# Crystals of space group Fm-3m compared by maximum zone-centre phonon frequency without LO shift and minimum optical phonon frequency

Below are 14 crystals of space group Fm-3m with their maximum zone-centre phonon frequency without LO shift and minimum optical phonon frequency, all calculated with PET-OMat-S using UPET 0.3.1.

<table>
<tr><th>crystal</th><th>max. phonon at Γ, no LO shift (cm⁻¹)</th><th>min. optical phonon at Γ (cm⁻¹)</th></tr>
<tr><td>KBaTa2O6</td><td>793.5</td><td>123.61</td></tr>
<tr><td>NiMoPb2O6</td><td>772.5</td><td>-122.19</td></tr>
<tr><td>Ba2TaRuO6</td><td>738.4</td><td>118.07</td></tr>
<tr><td>SrSnBi2O6</td><td>556.4</td><td>-417.17</td></tr>
<tr><td>Hf2Ga6C</td><td>253.7</td><td>-177.59</td></tr>
<tr><td>NiCu3</td><td>250.0</td><td>183.11</td></tr>
<tr><td>MnFePt6</td><td>204.9</td><td>60.16</td></tr>
<tr><td>CdPt7</td><td>202.3</td><td>78.89</td></tr>
<tr><td>TaW3</td><td>194.6</td><td>168.71</td></tr>
<tr><td>NiW3</td><td>182.9</td><td>117.04</td></tr>
<tr><td>Ca3In</td><td>178.3</td><td>78.97</td></tr>
<tr><td>K2CuPbBr6</td><td>164.7</td><td>-37.43</td></tr>
<tr><td>Rb2CuPbBr6</td><td>159.9</td><td>-25.58</td></tr>
<tr><td>Cs2CuPbBr6</td><td>153.1</td><td>22.34</td></tr>
</table>

Here the maximum zone-centre phonon frequency without LO shift does not follow the minimum optical phonon frequency in any clear pattern. Ba2TaRuO6 and NiW3 nearly match in minimum optical phonon frequency (118.07 cm⁻¹, 117.04 cm⁻¹). In maximum zone-centre phonon frequency without LO shift they clearly do not (738.4 cm⁻¹, 182.9 cm⁻¹). The minimum optical phonon frequency ranges from -417.17 cm⁻¹ for SrSnBi2O6 to 183.11 cm⁻¹ for NiCu3. The minimum optical phonon frequency grows at every step along K2CuPbBr6 -37.43 cm⁻¹, Rb2CuPbBr6 -25.58 cm⁻¹, Cs2CuPbBr6 22.34 cm⁻¹, where one element moves down its group.

Read each negative value in the table as an imaginary frequency. If one appears, the structure is not stable as given.